Calculations with PBE in VASP gave volume per atom and density for 19 crystals of two elements, as tabulated below. Unlike the other columns, mean atomic mass follows from the formula alone.

```
crystal     structure  volume per atom (Å³)  density (g/cm³)  mean atomic mass (u)
AlC       zinc blende                 12.61              2.6                    19
SiC              Pbam                 10.47              3.2                    20
SiN          P6_3/mmc                 13.86              2.5                    21
Mn3B4              Cm                  8.26              6.0                    30
Li2Rh       CdI2 type                 14.71              4.4                    39
MoSi4            C2/m                 16.35              4.2                    42
AlNi               P1                 12.60              5.6                    43
AsP2           I4/mmm                 19.15              4.0                    46
KI        zinc blende                 63.84              2.2                    83
SiSn2          P6/mmm                 24.29              6.0                    89
Pd2Ge    antifluorite                 16.98              9.3                    95
CaSb4          P6/mmm                 33.66              5.2                   105
CuI3       Cu3Au type                 32.55              5.7                   111
PbS              Imm2                 36.72              5.4                   120
CdTe3           Fm-3m                 28.44              7.2                   124
Cs3Ta      Cu3Au type                 53.77              4.5                   145
GaTl2        P4_2/nmc                 29.83              8.9                   159
CsTl        CsCl type                 50.80              5.5                   169
HgW         rock salt                 20.86             15.3                   192
```

- In most pairs of crystals, the one with the higher mean atomic mass also has the larger volume per atom.
- HgW and KI run against this tendency. HgW has the higher mean atomic mass, 192 u against 83 u, yet its volume per atom is smaller: 20.86 Å³ against 63.84 Å³.
- Volume per atom is largest for KI (63.84 Å³) and smallest for Mn3B4 (8.26 Å³).